Calculated band gaps for crystals that contain boron

Here we look at 13 crystals that contain boron. Their band gaps were calculated with G0W0@PBE in VASP 6.6.1 and are given in the table. We took the crystal structures as relaxed beforehand with PBEsol. Note for the mean atomic mass: it comes from the formula alone, not from the calculations.

| crystal | structure | mean atomic mass (u) | band gap (eV) |
|---|---|---|---|
| BPO4 | I-4 | 17.63 | 10.47 |
| NaBH4 | P4_2/nmc | 6.31 | 9.16 |
| MgZrB2O6 | R-3 | 23.31 | 6.73 |
| NaAgB2H8 | P3m1 | 13.38 | 5.54 |
| HfBN2Cl | I-4m2 | 50.55 | 4.15 |
| ZrBN2Cl | I-4m2 | 33.10 | 3.85 |
| BC2N | P222_1 | 12.21 | 3.56 |
| B3P2N | Cmc2_1 | 18.06 | 2.49 |
| BAs | wurtzite | 42.87 | 1.71 |
| BP | wurtzite | 20.89 | 1.65 |
| AlGaB2As4 | P-42m | 52.25 | 1.18 |
| Al2BAs3 | P3m1 | 48.26 | 1.05 |
| Al2GaBAs4 | P-42m | 54.27 | 1.03 |

Crystals with a higher mean atomic mass mostly have a smaller band gap. Not every pair fits. HfBN2Cl has a mean atomic mass of 50.55 u and BP one of 20.89 u, so the mean atomic mass of HfBN2Cl is higher, but the band gap of HfBN2Cl is larger: 4.15 eV, compared with 1.65 eV for BP.